# Data on crystals of space group I-42m: effective electron mass and band gap

Listed here are 7 crystals of space group I-42m together with their effective electron mass and band gap, which were computed with LDA using GPAW 26.7.0. The geometries were taken from an earlier relaxation with PBEsol. The column of mean atomic masses is taken from the formulas and does not come from the calculations.

| crystal | electron mass (mₑ) | mean atomic mass (u) | band gap (eV) |
|---|---|---|---|
| Hf3SnO8 | 0.71 | 65 | 3.603 |
| ZrHf3O8 | 0.79 | 63 | 4.323 |
| ZrHf2SnO8 | 0.90 | 58 | 3.601 |
| Cs3NbO8 | 1.62 | 52 | 2.827 |
| B4Sb2AsP | 0.31 | 49 | 0.694 |
| Rb2KNbO8 | 2.12 | 36 | 2.772 |
| Rb2KVO8 | 3.25 | 32 | 1.023 |

In general, a larger band gap goes along with a higher mean atomic mass in this set. The tendency does not hold for every pair. ZrHf3O8 has the larger band gap (4.323 eV against 3.603 eV for Hf3SnO8), yet its mean atomic mass of 63 u is lower than that of Hf3SnO8, at 65 u.

Among the 3 crystals that contain hafnium, the band gap averages 3.842 eV, whereas the others give a mean of 1.829 eV. Cs3NbO8 and Rb2KNbO8 have nearly the same band gap, 2.827 eV and 2.772 eV, but clearly different values of the mean atomic mass, 52 u and 36 u. Of all the crystals in the table, ZrHf3O8 shows the largest band gap (4.323 eV) and B4Sb2AsP the smallest (0.694 eV).